Calculations with vdW-DF-C09, carried out in SIESTA, yielded the density and maximum atomic spin moment of the 16 crystals that contain iron shown in the table.

| crystal | structure | density (g/cm³) | max. spin moment of an atom (μB) |
|---|---|---|---|
| VFeO4 | Cmmm | 5.153 | 1.440 |
| BaFeCO2 | P4/mmm | 6.339 | 1.992 |
| Fe3Si | Cu3Au type | 7.311 | 2.078 |
| Fe3Co | P4/mmm | 8.472 | 2.539 |
| Ca2Fe2S2OF2 | I4/mmm | 4.091 | 2.841 |
| FeNi3 | Cu3Au type | 9.044 | 2.863 |
| FePt | R-3m | 15.233 | 2.878 |
| Fe2CoRh | P4/mmm | 9.430 | 2.895 |
| Fe4N | Pm-3m | 7.656 | 2.906 |
| FeNiPd2 | P2/m | 10.428 | 2.986 |
| MnFeBi2O6 | R-3 | 8.953 | 3.450 |
| FeBr2 | rutile | 5.164 | 3.463 |
| FeNi2O3 | P-3m1 | 6.749 | 3.518 |
| BiFeO3 | R3c | 8.582 | 3.647 |
| FeCoF4 | Cmmm | 4.537 | 3.732 |
| LiFeAs2O7 | C2 | 4.163 | 4.002 |

Values of maximum atomic spin moment extend from 1.440 μB, calculated for VFeO4, up to 4.002 μB, calculated for LiFeAs2O7. The density shows no clear dependence on the maximum atomic spin moment among these crystals. FeNi3 and FePt have nearly the same maximum atomic spin moment (2.863 μB and 2.878 μB), but clearly different values of density (9.044 g/cm³ and 15.233 g/cm³).